Below are 19 indium-doped crystals with their change in volume per atom and distance to the site's neighbours, all computed with PBE using VASP.

| crystal | crystal structure | defect | change in volume (%) | mean distance to neighbours (Å) |
|---|---|---|---|---|
| Ta | bcc | In-doped, cell of 32 atoms | 0.5 | 2.95 |
| Si | diamond | In-doped, cell of 32 atoms | 1.8 | 2.55 |
| Pd | fcc | In-doped, cell of 27 atoms | 1.1 | 2.80 |
| LiAg2 | P-3m1 | In-doped, cell of 27 atoms | 1.5 | 2.94 |
| CaSnF6 | R-3 | In-doped, cell of 32 atoms | 3.2 | 2.09 |
| ZnS | R3m | In-doped, cell of 36 atoms | 2.5 | 2.64 |
| AuPd | R-3m | In-doped, cell of 32 atoms | 0.8 | 2.89 |
| SiC | P6_3mc | In-doped, cell of 32 atoms | 3.2 | 2.13 |
| Mg5Ge | R32 | In-doped, cell of 24 atoms | 0.9 | 3.17 |
| MgZnO2 | Ama2 | In-doped, cell of 32 atoms | 2.7 | 2.13 |
| ZrTi2Pb3O9 | P4mm | In-doped, cell of 30 atoms | 3.0 | 2.08 |
| TaSi3C4 | P3m1 | In-doped, cell of 32 atoms | 3.0 | 2.16 |
| MoN | P6_3/mmc | In-doped, cell of 32 atoms | 2.0 | 2.37 |
| HgCdTe2 | R3m | In-doped, cell of 28 atoms | 0.8 | 2.89 |
| MgZnF4 | Cmmm | In-doped, cell of 24 atoms | 5.6 | 2.26 |
| Cd3Hg2Te5 | R3m | In-doped, cell of 30 atoms | 1.0 | 2.92 |
| ZnCdO2 | P3m1 | In-doped, cell of 36 atoms | 0.1 | 2.10 |
| AlGa3Sb4 | P-43m | In-doped, cell of 32 atoms | 1.7 | 2.83 |
| Si2GeN4 | Cc | In-doped, cell of 28 atoms | 3.4 | 2.07 |

Sorting by distance to the site's neighbours roughly reverses the order by change in volume per atom, with smaller changes in volume per atom mostly among crystals of larger distance to the site's neighbours. The tendency fails for In-doped AlGa3Sb4 compared with In-doped ZnCdO2. Its distance to the site's neighbours is larger (2.83 Å against 2.10 Å), but its change in volume per atom is larger (1.7 % against 0.1 %). Likewise, In-doped MgZnF4 has a larger distance to the site's neighbours than In-doped ZrTi2Pb3O9 (2.26 Å vs. 2.08 Å), while its change in volume per atom is larger (5.6 % vs. 3.0 %). In-doped Mg5Ge has the largest distance to the site's neighbours in the table (3.17 Å), and In-doped Si2GeN4 has the smallest distance to the site's neighbours (2.07 Å). Mean distance to the site's neighbours: 2.10 Å for the 3 crystals that contain oxygen, 2.60 Å for the remaining ones. With almost equal distances to the site's neighbours, 2.13 Å for In-doped MgZnO2 and 2.10 Å for In-doped ZnCdO2, the two crystals still differ clearly in change in volume per atom: 2.7 % against 0.1 %.